### Crystals that contain hafnium: calculated elastic constant C44, density of states near the Fermi level and Debye temperature

The table lists the elastic constant C44, density of states near the Fermi level and Debye temperature of 13 crystals that contain hafnium, calculated with r2SCAN in the unnamed code.

```json
[
  {"crystal": "Zr3HfN4", "structure": "P-6m2", "C44 (GPa)": 122.03, "DOS within 0.2 eV of the Fermi level (states/eV per atom)": 0.3, "elastic Debye temperature (K)": 616.3},
  {"crystal": "HfTi2C3", "structure": "P-3m1", "C44 (GPa)": 190.22, "DOS within 0.2 eV of the Fermi level (states/eV per atom)": 0.1, "elastic Debye temperature (K)": 724.4},
  {"crystal": "HfNbN", "structure": "P4/nmm", "C44 (GPa)": 117.37, "DOS within 0.2 eV of the Fermi level (states/eV per atom)": 0.4, "elastic Debye temperature (K)": 448.3},
  {"crystal": "HfTiPC", "structure": "P4/mmm", "C44 (GPa)": 97.81, "DOS within 0.2 eV of the Fermi level (states/eV per atom)": 0.4, "elastic Debye temperature (K)": 539.5},
  {"crystal": "HfTa2C3", "structure": "I4/mmm", "C44 (GPa)": 200.29, "DOS within 0.2 eV of the Fermi level (states/eV per atom)": 0.3, "elastic Debye temperature (K)": 586.1},
  {"crystal": "HfTa2C3", "structure": "P-3m1", "C44 (GPa)": 250.93, "DOS within 0.2 eV of the Fermi level (states/eV per atom)": 0.2, "elastic Debye temperature (K)": 590.6},
  {"crystal": "HfTiN2", "structure": "P4/mmm", "C44 (GPa)": 148.08, "DOS within 0.2 eV of the Fermi level (states/eV per atom)": 0.4, "elastic Debye temperature (K)": 643.9},
  {"crystal": "HfNb2VN4", "structure": "P-6m2", "C44 (GPa)": 152.98, "DOS within 0.2 eV of the Fermi level (states/eV per atom)": 0.2, "elastic Debye temperature (K)": 674.2},
  {"crystal": "HfMo3N4", "structure": "P-6m2", "C44 (GPa)": 111.82, "DOS within 0.2 eV of the Fermi level (states/eV per atom)": 0.5, "elastic Debye temperature (K)": 570.0},
  {"crystal": "LiHf2", "structure": "I4/mmm", "C44 (GPa)": 41.47, "DOS within 0.2 eV of the Fermi level (states/eV per atom)": 0.5, "elastic Debye temperature (K)": 210.4},
  {"crystal": "Hf2SiC", "structure": "P4/mmm", "C44 (GPa)": 80.30, "DOS within 0.2 eV of the Fermi level (states/eV per atom)": 0.1, "elastic Debye temperature (K)": 418.0},
  {"crystal": "ZrHfN2", "structure": "P-6m2", "C44 (GPa)": 115.72, "DOS within 0.2 eV of the Fermi level (states/eV per atom)": 0.3, "elastic Debye temperature (K)": 565.3},
  {"crystal": "Hf2VCN2", "structure": "P3m1", "C44 (GPa)": 187.46, "DOS within 0.2 eV of the Fermi level (states/eV per atom)": 0.4, "elastic Debye temperature (K)": 581.2}
]
```

- As a tendency, the Debye temperature grows with the elastic constant C44 across these crystals.
- Compare HfTa2C3 (I4/mmm) and HfTiN2: the elastic constant C44 is 200.29 GPa for HfTa2C3 (I4/mmm) and 148.08 GPa for HfTiN2, yet the Debye temperature of HfTa2C3 (I4/mmm), 586.1 K, is lower than that of HfTiN2, 643.9 K.
- Averaged over the 6 crystals that contain carbon, the elastic constant C44 is 167.84 GPa, compared with 115.64 GPa for the rest.